Computed net spin moment per atom, density of states near the Fermi level and work function for selected films with (001) faces

Using SIESTA with vdW-DF-cx, the net spin moment per atom, density of states near the Fermi level and work function were calculated for each of 6 films with (001) faces, and the table records the results. The structures used here had first been relaxed with a different method, PBE.

| crystal | crystal structure | film | net moment per atom (μB) | DOS within 0.2 eV of the Fermi level (states/eV per atom) | work function (eV) |
|---|---|---|---|---|---|
| Ni3Pt2(001) | C2/m | 4.2 Å | 0.67 | 1.88 | 4.621 |
| NiPd(001) | Pmmn | 10.8 Å | 0.55 | 1.76 | 4.604 |
| CoNiPt(001) | P2/m | 12.8 Å | 0.97 | 1.29 | 4.967 |
| FeCo4(001) | Immm | 18.9 Å | 1.82 | 1.07 | 4.086 |
| Co3Cu2(001) | Immm | 12.6 Å | 0.97 | 1.03 | 4.302 |
| Fe3Ni2(001) | Immm | 20.0 Å | 1.83 | 0.92 | 3.959 |

On the whole, the net spin moment per atom was smaller where the density of states near the Fermi level was higher. One exception was Ni3Pt2(001). Its density of states near the Fermi level of 1.88 states/eV per atom was higher than the 1.76 states/eV per atom of NiPd(001), but its net spin moment per atom of 0.67 μB was larger than the 0.55 μB of NiPd(001). The largest net spin moment per atom in the table belonged to Fe3Ni2(001), at 1.83 μB, while NiPd(001) had the smallest net spin moment per atom, at 0.55 μB.